## Calculated ionisation energy, electron affinity and minimum direct gap of films with (100) faces that contain fluorine

This section records the ionisation energy, electron affinity and minimum direct gap calculated for 9 films with (100) faces that contain fluorine. All values came from r2SCAN calculations carried out in VASP 6.6.1. The structures used here had previously been relaxed with PBEsol.

\begin{tabular}{lrrrrr}
\hline
crystal & crystal structure & film & ionisation energy (eV) & electron affinity (eV) & minimum direct gap (eV) \\
\hline
CsHF2(100) & I4/mcm & 9.2 Å & 7.9 & 0.645 & 7.226 \\
NaMgF3(100) & Pnma & 11.0 Å & 8.5 & 1.717 & 6.814 \\
BaIF(100) & P4/nmm & 4.6 Å & 6.7 & 1.923 & 4.765 \\
Sr2Zn2AsPF2(100) & – & 8 Å, P at the surface & 3.7 & 2.198 & 1.551 \\
SrZnAsF(100) & – & 8 Å, As at the surface & 3.8 & 2.302 & 1.469 \\
BaCdAsF(100) & P4/nmm & 13.1 Å & 3.7 & 2.367 & 1.349 \\
SrZnNF(100) & P4/nmm & 5.5 Å & 3.5 & 2.513 & 1.066 \\
Sr2Zn2SbAsF2(100) & – & 8 Å, Sb at the surface & 3.3 & 2.612 & 0.835 \\
Sr2Zn2BiAsF2(100) & – & 8 Å, Bi at the surface & 2.9 & 2.534 & 0.327 \\
\hline
\end{tabular}

Of the crystals in the table, NaMgF3(100) had the highest ionisation energy, at 8.5 eV, and Sr2Zn2BiAsF2(100) the lowest, at 2.9 eV. On the whole, where the ionisation energy was higher, the minimum direct gap was larger too. Compared with CsHF2(100), NaMgF3(100) had a higher ionisation energy, 8.5 eV against 7.9 eV, and yet a smaller minimum direct gap, 6.814 eV against 7.226 eV, contrary to the tendency.